For 7 crystals of space group P3m1 we calculated band gap and effective electron mass with r2SCAN, using Quantum ESPRESSO 7.5, and collected the results in the table. The crystal structures had been relaxed with PBE before these calculations.

| crystal | band gap (eV) | electron mass (mₑ) |
|---|---|---|
| TiSiC2 | 0.79 | 1.136 |
| LaScO3 | 4.00 | 0.974 |
| HfSi5C6 | 1.15 | 0.927 |
| Li4S3O | 0.86 | 0.574 |
| CuScO2 | 1.67 | 0.479 |
| YAlO3 | 3.24 | 0.401 |
| ScAl2BP4 | 0.99 | 0.220 |

The largest effective electron mass in the table belongs to TiSiC2, at 1.136 mₑ. At the other end is ScAl2BP4, with 0.220 mₑ. We see no clear relation between the band gap and the effective electron mass here.